Computed volume per atom and Poisson's ratio for crystals that contain chlorine

All volume per atom and Poisson's ratio values for the 19 crystals that contain chlorine below were calculated in UPET at the PET-OMAD-S+D3(BJ) level.

```
crystal,structure,volume per atom (Å³),Poisson's ratio
Cu4BrCl3,P-43m,18.604,0.4397
Zn2NCl,P3m1,15.696,0.3798
Mg4AsBr4Cl,P-6,26.307,0.3762
Mg4AsCl5,P-62m,23.904,0.3588
Mg6P3Br2Cl,R32,22.692,0.3558
Mg6P3BrCl2,R32,22.132,0.3541
CsRbAgSbCl6,F-43m,28.215,0.3438
Cd3Bi2S2Cl8,C2/m,24.557,0.3384
SrCl2,fluorite,26.496,0.3287
Mg3Bi2S2Cl8,C2/m,23.002,0.3247
ZrTiN2Cl2,P2/m,15.154,0.3158
MgCdCl4,C2/m,22.195,0.2756
Mg2ZnCl6,C2/m,20.580,0.2744
Mg2CdCl6,C2/m,21.800,0.2653
HfSnCl8,P-1,25.338,0.2539
HfSnCl8,P2,25.410,0.2526
Be2BrCl3,Cm,21.807,0.2459
AlClO,Pmmn,14.350,0.2006
BaCl2,CdI2 type,34.920,-0.0454
```

The values give no clear sign that the Poisson's ratio depends on the volume per atom here. The Poisson's ratio ranges from -0.0454 for BaCl2 up to 0.4397 for Cu4BrCl3.